**Results for crystals of two elements: elastic constant C44 and elastic constant C13**

For 14 crystals of two elements, the table gives the elastic constant C44 and elastic constant C13 as we calculate them with rigid-ion Morse, using LAMMPS 22 Jul 2025. The column of mean atomic masses needs no calculation, since the formula fixes it.

```
crystal  structure  mean atomic mass (u)  C44 (GPa)  C13 (GPa)
GeO2        rutile                    35      168.9      184.4
TiO2        rutile                    27      134.8      144.8
TiO2      P4_2/mnm                    27      134.8      144.8
SnO2        rutile                    50      125.5      131.4
ZrO2      P4_2/mnm                    41      119.2      183.1
ZrO2        rutile                    41      119.2      182.8
Sc2O3         R-3c                    28      111.8      146.9
Al2O3          R-3                    20       95.6      108.2
Sc2O3          R-3                    28       75.0       90.0
SiO2      P4_12_12                    20       69.6       -4.8
SrO      NiAs type                    52       38.2       38.3
ZrO2      I4_1/amd                    41       32.2      120.1
MgO       P4_2/mnm                    20       30.7      109.4
GeO2           R32                    35       27.4       64.7
```

The elastic constant C13 ranges from -4.8 GPa for SiO2 to 184.4 GPa for GeO2 (rutile). We see elastic constant C44 and elastic constant C13 move together in most rows: a crystal with a higher elastic constant C44 usually has a higher elastic constant C13.

TiO2 (rutile) and ZrO2 (P4_2/mnm) go against this tendency. The elastic constant C44 of TiO2 (rutile) is higher (134.8 GPa against 119.2 GPa), yet its elastic constant C13 is lower (144.8 GPa against 183.1 GPa). Averaged over the 3 crystals that contain zirconium, the elastic constant C13 is 162.0 GPa, against 105.3 GPa for the remaining crystals.